# Crystals of two elements: band gaps

For 14 crystals of two elements, I give the band gaps below. These are calculated values, obtained with PBEsol as implemented in GPAW with local orbitals. All calculations start from structures relaxed with HSE06. Mean atomic masses come from the chemical formulas and are not part of the computed results.

```
crystal,band gap (eV),mean atomic mass (u)
Ta2O5 (C2/m),3.0,63.1
Mg2C3 (Pnnm),1.6,16.9
HfSe2 (Pca2_1),0.7,112.1
MgSe (zinc blende),2.4,51.6
SnO2 (P6_222),2.0,50.2
SiN2 (Pa-3),5.3,18.7
SiO2 (rutile),5.4,20.0
TiO2 (I4_1/amd),2.0,26.6
SiO2 (P6_222),5.9,20.0
TeO2 (P4_12_12),2.8,53.2
ZnS (P6_3mc),2.0,48.7
TlCl (rock salt),2.4,119.9
GeSe2 (I-42d),1.7,76.9
FeSi (P2_13),0.1,42.0
```

The largest band gap in the table belongs to SiO2 (P6_222), at 5.9 eV, and the smallest to FeSi, at 0.1 eV. The mean atomic mass does not follow the band gap in any clear way here. The 4 crystals that contain silicon have a mean band gap of 4.2 eV. The others average 2.1 eV.